Films that contain germanium, calculated ionisation energy, electron affinity, minimum direct gap and surface energy

Ionisation energy, electron affinity, minimum direct gap and surface energy were calculated for 14 films that contain germanium with HSE06 in the unnamed code and are collected below.

```
crystal,crystal structure,film,ionisation energy (eV),electron affinity (eV),minimum direct gap (eV),surface energy (J/m²)
Zn2GeSnAs4(100),I-4,8.6 Å,5.3,4.650,0.94,0.865
MgAg2GeTe4(100),I-42m,9.5 Å,5.7,4.766,0.96,0.528
GeSn4Te5(110),I4,13.9 Å,4.6,3.439,1.22,0.185
In2GeTe(110),I-42d,9.0 Å,4.9,3.627,1.32,0.415
Ga2GeTe(110),I-42d,8.4 Å,5.0,3.808,1.55,0.550
Ag2GeTeS2(100),Imm2,6.2 Å,5.8,4.280,1.72,0.286
Cu2GeSe2S(100),Cmc2_1,5.8 Å,5.8,3.977,2.08,0.153
CdGeN2(010),Pna2_1,6.9 Å,6.3,4.127,2.41,1.535
GeN2(001),Pa-3,7.0 Å,5.5,3.291,2.85,1.852
ZnGeO3(100),Pnma,7.6 Å,7.6,4.402,3.32,1.026
MgGeO3(10-11),R-3,16.4 Å,7.0,2.699,4.35,1.690
GeO2(101),P4_12_12,8.2 Å,9.8,4.486,5.34,0.633
ZrGe2O6(11-20),P-31m,9.8 Å,8.7,3.246,5.42,1.262
SrGeF6(110),Fm-3m,8.9 Å,9.4,2.608,6.74,0.567
```

Of all entries, SrGeF6(110) has the largest minimum direct gap and Zn2GeSnAs4(100) the smallest (6.74 eV and 0.94 eV). Where the ionisation energy is higher, the minimum direct gap is mostly larger too. Counterexample: ionisation energy of MgAg2GeTe4(100) is higher than that of Ga2GeTe(110) (5.7 eV, 5.0 eV), yet the minimum direct gap of MgAg2GeTe4(100) is smaller (0.96 eV, 1.55 eV). Crystals that contain oxygen: 4, mean minimum direct gap 4.61 eV. All others: mean 2.18 eV.